### Crystals that contain zirconium and their volume per atom and minimum direct gap

The volume per atom and minimum direct gap given here for 16 crystals that contain zirconium are calculated values, obtained with BLYP in SIESTA. The mean atomic mass follows from the composition and is therefore not a calculated result. Whether each of these crystals can actually be made is not established by such calculations. Some of them are known only on paper.

```
crystal	structure	mean atomic mass (u)	volume per atom (Å³)	minimum direct gap (eV)
ZrTiPb2O6	R3m	64.95	14.382	2.8
ZrSiO4	I4_1/a	30.55	10.389	4.1
CaZrO3	I4/mcm	35.86	13.866	3.6
BaCaZr2O6	P4/mmm	45.59	15.169	3.5
Ba2ZrTiO6	P4/mmm	50.97	14.574	2.2
ZrTiO4	P-4m2	33.85	11.336	2.4
ZrSnPb2O6	P4mm	72.03	15.395	2.1
ZrGeO4	P-4m2	37.98	11.629	0.6
NaLaZr2O6	I-42m	44.03	14.282	3.5
ZrHfO4	P-4m2	55.62	11.902	4.2
ZrHfPb2O6	P4mm	78.01	15.326	2.7
PbZrO3	cubic perovskite	69.28	15.227	2.5
ZrO2	P4_2/nmc	41.07	12.052	3.9
ZrSiO4	Cmmm	30.55	10.891	1.3
MgZrN2	P3m1	35.89	13.380	3.0
ZrTiPb2O6	P4/mmm	64.95	14.155	1.8
```

A general tendency is observed for the volume per atom and the mean atomic mass to rise together. The tendency is not followed by BaCaZr2O6 and ZrTiPb2O6 (P4/mmm). Although the volume per atom of BaCaZr2O6 is larger (15.169 Å³ against 14.155 Å³), its mean atomic mass is lower than that of ZrTiPb2O6 (P4/mmm) (45.59 u against 64.95 u). A similar exception is presented by CaZrO3 in comparison with ZrHfO4. Although a larger volume per atom is computed for CaZrO3 (13.866 Å³, against 11.902 Å³ for ZrHfO4), a mean atomic mass of 35.86 u is obtained, which is lower than the value of 55.62 u for ZrHfO4. NaLaZr2O6 and ZrTiPb2O6 (P4/mmm) are nearly alike in volume per atom (14.282 Å³ and 14.155 Å³) yet differ clearly in mean atomic mass (44.03 u and 64.95 u).